Density of states near the Fermi level and work function of films with (110) faces

In this exercise we look at 10 films with (110) faces. Their density of states near the Fermi level and work function were calculated with BLYP, using SIESTA, and are listed in the table. The crystal structures were relaxed beforehand with PBEsol, a different method from the one used for these values.

| crystal | crystal structure | film | DOS within 0.2 eV of the Fermi level (states/eV per atom) | work function (eV) |
|---|---|---|---|---|
| ZrTiN2(110) | P4/mmm | 6.6 Å | 0.43 | 2.02 |
| BaGe2(110) | I4_1/amd | 8.3 Å | 0.40 | 2.49 |
| HfN(110) | rock salt | 12.7 Å | 0.44 | 2.83 |
| TiFeSb(110) | half-Heusler | 10.4 Å | 0.97 | 3.43 |
| HfCoW(110) | Fmmm | 6.4 Å | 1.07 | 3.50 |
| FeCoSi(110) | – | 8 Å, Fe at the surface | 0.88 | 4.08 |
| FePd(110) | P4/mmm | 5.7 Å | 1.00 | 4.12 |
| Ni2AgSn(110) | Heusler | 6.5 Å | 0.74 | 4.14 |
| Fe3Si(110) | Fm-3m | 3.9 Å | 1.08 | 4.16 |
| FeCoPt2(110) | Pmmm | 8.7 Å | 0.97 | 4.59 |

FeCoPt2(110) has the largest work function in the table, 4.59 eV, and ZrTiN2(110) the smallest, 2.02 eV. In most cases, a crystal with a higher density of states near the Fermi level also has a larger work function. HfCoW(110) goes against this tendency. Its density of states near the Fermi level is higher than that of Ni2AgSn(110) (1.07 states/eV per atom against 0.74 states/eV per atom), yet its work function, 3.50 eV, is smaller than the 4.14 eV of Ni2AgSn(110).